### Calculated band gap on the k-point mesh and maximum atomic spin moment of crystals that contain oxygen

The entries in the table are the band gap on the k-point mesh and maximum atomic spin moment of 15 crystals that contain oxygen, computed with r2SCAN in VASP. These calculations start from structures relaxed with PBE+U, not with the method used for the properties themselves. Zero stands for any gap under 0.1 eV.

| crystal | structure | gap on the k-point mesh (eV) | max. spin moment of an atom (μB) |
|---|---|---|---|
| Y2CoAsO7 | Imma | 0.9 | 3.0 |
| Sr2MnNiO5 | Ima2 | 0.0 | 3.4 |
| YCr2SbO6 | C2/c | 1.2 | 3.7 |
| Co2CuO4 | Imma | 0.0 | 2.8 |
| Li2CrO2F | C2/m | 2.8 | 2.8 |
| MnFe2NiO6 | P-1 | 0.3 | 4.0 |
| RbAl8Ni3O17 | R3m | 0.0 | 1.1 |
| Mn2In2O7 | Fd-3m | 1.3 | 3.0 |
| NaMn8O13 | R-3 | 0.0 | 3.9 |
| La4Mn3O12 | R-3 | 1.3 | 2.8 |
| Li2MnOF3 | C2/m | 1.7 | 3.8 |
| Ba3SrCr4O12 | Pmmm | 0.0 | 2.3 |
| Sr2ScFeO5 | Ima2 | 2.4 | 3.9 |
| YCr3Co4O12 | Im-3 | 0.3 | 3.0 |
| V3Sn2O9 | Cc | 0.6 | 1.0 |

- No clear trend links the maximum atomic spin moment to the band gap on the k-point mesh among the entries listed.
- The largest maximum atomic spin moment in the table belongs to MnFe2NiO6 (4.0 μB), the smallest to V3Sn2O9 (1.0 μB).
- If we separate the 6 crystals that contain manganese from the others, their mean maximum atomic spin moment is 3.5 μB against 2.6 μB.

Whether each of these crystals can be made is a question these calculations do not answer, and some of them exist only on paper.